Calculated layer spacing, energy above the bulk and mean nearest-neighbour distance of sheets that contain silver

The table below lists the layer spacing, energy above the bulk and mean nearest-neighbour distance of 11 sheets that contain silver, calculated with rev-vdW-DF2 in VASP.

```
crystal         form  layer spacing (Å)  energy above the bulk (J/m²)  mean nearest-neighbour distance (Å)
AgNO2       2 layers             3.5896                         0.357                                 1.47
AgF2        2 layers             2.9774                         0.527                                 2.08
AgPb4ClO4   2 layers             6.2873                         0.478                                 2.31
CrAgP2Se6   2 layers             6.6878                         0.286                                 2.33
AgBiP2Se6   2 layers             6.6913                         0.302                                 2.35
Ga2AgSbS5   2 layers            15.8068                         0.296                                 2.41
Ag2ReCl6    2 layers             5.4707                         0.278                                 2.41
AgBiCl2O    2 layers             6.4842                         0.827                                 2.44
AgBiPCl     3 layers             7.2585                         1.149                                 2.69
AlAgSb2Se5  2 layers            15.8398                         0.469                                 2.73
Ag2IBr      3 layers             7.0677                         0.237                                 2.78
```

In terms of mean nearest-neighbour distance, the extremes are Ag2IBr (2.78 Å) and AgNO2 (1.47 Å). As a rule, though not in every case, the layer spacing is larger where the mean nearest-neighbour distance is larger. Ag2ReCl6 and CrAgP2Se6 go against this tendency. Ag2ReCl6 has the larger mean nearest-neighbour distance (2.41 Å against 2.33 Å), yet its layer spacing is smaller (5.4707 Å against 6.6878 Å). A near-identical mean nearest-neighbour distance, 2.73 Å for AlAgSb2Se5 and 2.78 Å for Ag2IBr, does not bring a similar layer spacing. The values are 15.8398 Å and 7.0677 Å.